For 10 crystals of two elements, the following table gives the elastic constant C33, elastic constant C11, minimum optical phonon frequency and Debye temperature as calculated with PET-OMat-S in UPET 0.3.1.

```json
[
  {"crystal": "WN", "structure": "WC type", "C33 (GPa)": 563, "C11 (GPa)": 635.02, "min. optical phonon at Γ (cm⁻¹)": 324.64, "elastic Debye temperature (K)": 450.2},
  {"crystal": "Ta6Al7", "structure": "R-3m", "C33 (GPa)": 292, "C11 (GPa)": 280.95, "min. optical phonon at Γ (cm⁻¹)": 77.93, "elastic Debye temperature (K)": 381.9},
  {"crystal": "PtRu4", "structure": "I4/mmm", "C33 (GPa)": 414, "C11 (GPa)": 530.03, "min. optical phonon at Γ (cm⁻¹)": 91.69, "elastic Debye temperature (K)": 440.6},
  {"crystal": "Ge4C", "structure": "I-4m2", "C33 (GPa)": 134, "C11 (GPa)": 157.72, "min. optical phonon at Γ (cm⁻¹)": 58.69, "elastic Debye temperature (K)": 394.7},
  {"crystal": "SiC", "structure": "R-3m", "C33 (GPa)": 692, "C11 (GPa)": 494.63, "min. optical phonon at Γ (cm⁻¹)": 237.40, "elastic Debye temperature (K)": 1166.8},
  {"crystal": "Mn5Mo3", "structure": "P4/mmm", "C33 (GPa)": 261, "C11 (GPa)": 222.53, "min. optical phonon at Γ (cm⁻¹)": 73.39, "elastic Debye temperature (K)": 364.3},
  {"crystal": "GdY", "structure": "R-3m", "C33 (GPa)": 64, "C11 (GPa)": 61.62, "min. optical phonon at Γ (cm⁻¹)": 52.07, "elastic Debye temperature (K)": 165.1},
  {"crystal": "Ni2Ge3", "structure": "P-3m1", "C33 (GPa)": 159, "C11 (GPa)": 126.91, "min. optical phonon at Γ (cm⁻¹)": 78.13, "elastic Debye temperature (K)": 198.6},
  {"crystal": "Si3Sb4", "structure": "P31c", "C33 (GPa)": 65, "C11 (GPa)": 57.03, "min. optical phonon at Γ (cm⁻¹)": 37.50, "elastic Debye temperature (K)": 191.4},
  {"crystal": "LuPt5", "structure": "P6/mmm", "C33 (GPa)": 342, "C11 (GPa)": 271.33, "min. optical phonon at Γ (cm⁻¹)": -33.37, "elastic Debye temperature (K)": 253.6}
]
```

Looking down the minimum optical phonon frequency column, the largest value belongs to WN (324.64 cm⁻¹) and the smallest to LuPt5 (-33.37 cm⁻¹). If you sort the crystals by minimum optical phonon frequency, the Debye temperature generally climbs along with it, if not at every single step. Not all crystals follow this pattern. The minimum optical phonon frequency is higher for Ni2Ge3 (78.13 cm⁻¹) than for Ge4C (58.69 cm⁻¹), whereas the Debye temperature of Ni2Ge3 (198.6 K) is lower than that of Ge4C (394.7 K). In this table a negative phonon frequency stands for an imaginary one, which means the structure is not stable in this form.